The table below gives the mean nearest-neighbour distance, density and lattice parameter c of 8 crystals of space group I4/m that contain nitrogen, calculated with PBEsol in VASP.

| crystal | mean nearest-neighbour distance (Å) | density (g/cm³) | c (Å) |
|---|---|---|---|
| Sc4GaN5 | 2.2031 | 4.9 | 4.4481 |
| Sc4InN5 | 2.1921 | 5.3 | 4.5015 |
| Ti4CrN5 | 2.0545 | 5.7 | 4.1962 |
| Zr4CrN5 | 2.1923 | 7.2 | 4.5168 |
| Nb4CN4 | 2.1004 | 7.2 | 4.2184 |
| Nb4VN5 | 2.1176 | 8.1 | 4.3164 |
| Zr4HfN5 | 2.2522 | 8.7 | 4.5374 |
| Hf4CrN5 | 2.1762 | 12.8 | 4.4611 |

On balance, a larger lattice parameter c goes with a larger mean nearest-neighbour distance in this set. One departure from the trend involves Sc4InN5 and Sc4GaN5. The lattice parameter c is 4.5015 Å for Sc4InN5 and 4.4481 Å for Sc4GaN5, whereas the mean nearest-neighbour distance is 2.1921 Å and 2.2031 Å respectively, so the mean nearest-neighbour distance of Sc4InN5 is smaller despite its larger lattice parameter c.

At 2.2522 Å, the mean nearest-neighbour distance of Zr4HfN5 exceeds that of every other entry, and at 2.0545 Å, the mean nearest-neighbour distance of Ti4CrN5 is below all the rest. Descending one group of the periodic table, as in the series Ti4CrN5 2.0545 Å, Zr4CrN5 2.1923 Å, Hf4CrN5 2.1762 Å, the mean nearest-neighbour distance changes direction along the way.